## Values of volume per atom and density in crystals that contain tungsten

Using UPET 0.3.1 and PET-OMat-S, we obtained the volume per atom and density of 10 crystals that contain tungsten, listed in the table that follows. Unlike the calculated values, the mean atomic mass comes from the formula rather than from the calculations.

| crystal | structure | volume per atom (Å³) | mean atomic mass (u) | density (g/cm³) |
|---|---|---|---|---|
| TiW2 | CdI2 type | 16.131 | 138.52 | 14.3 |
| NiWSi4 | F222 | 13.378 | 59.15 | 7.3 |
| WTeO6 | P4/mmm | 14.158 | 50.93 | 6.0 |
| Ta5NbW6 | Cm | 17.098 | 175.06 | 17.0 |
| TaNbW2 | Pm | 17.088 | 160.38 | 15.6 |
| WN | Cm | 11.126 | 98.92 | 14.8 |
| NbV2W | Heusler | 15.249 | 94.66 | 10.3 |
| W3Mo5N8 | C2/m | 10.101 | 71.46 | 11.7 |
| NbW | Imma | 17.138 | 138.37 | 13.4 |
| TaVWN3 | Amm2 | 10.025 | 76.29 | 12.6 |

On the whole, the volume per atom rises with the mean atomic mass. The trend does not hold for TaVWN3 and WTeO6. Although the mean atomic mass of TaVWN3 is higher (76.29 u versus 50.93 u), its volume per atom (10.025 Å³) is smaller than that of WTeO6 (14.158 Å³). Of all the entries, NbW reaches the largest volume per atom (17.138 Å³), while TaVWN3 has the smallest volume per atom (10.025 Å³).